# Net spin moment per atom and volume per atom of crystals of three elements

This table covers 15 crystals of three elements. Its columns give the net spin moment per atom and volume per atom. The numbers come from PBE calculations run in VASP.

```
crystal               net moment per atom (μB)  volume per atom (Å³)
V4Ru11Ge5 (R-3m)                         0.082                 13.82
ZrMn6Si6 (P6/mmm)                        0.804                 12.95
SrMn2P4 (Fddd)                           0.046                 17.26
La2Ni5Si4 (Fmmm)                         0.000                 16.01
Cr2NiB2 (Cmcm)                           0.012                  8.86
Ca4Ni3C5 (C2/m)                          0.000                 15.70
Al3Ni9C (P4/mmm)                         0.000                 11.14
Ca2CuS3 (P-6)                            0.163                 27.65
Mn2FeSn2 (Pnma)                          1.430                 16.55
V2MoP12 (C2/c)                           0.000                 15.58
La10MnGa3 (P6_3/mmc)                     0.122                 30.95
MnIrSi (Pnma)                            1.172                 14.07
FeMoGe (Pnma)                            0.000                 13.57
Ti2Co3Pt3 (P6_3/mmc)                     0.370                 13.73
BaZnNi (Pnma)                            0.000                 24.35
```

Next, compare the net spin moment per atom with the volume per atom. In this table, the two show no clear relation. Let us compare averages. The 5 crystals that contain manganese have a mean net spin moment per atom of 0.715 μB. The rest have a mean net spin moment per atom of 0.063 μB.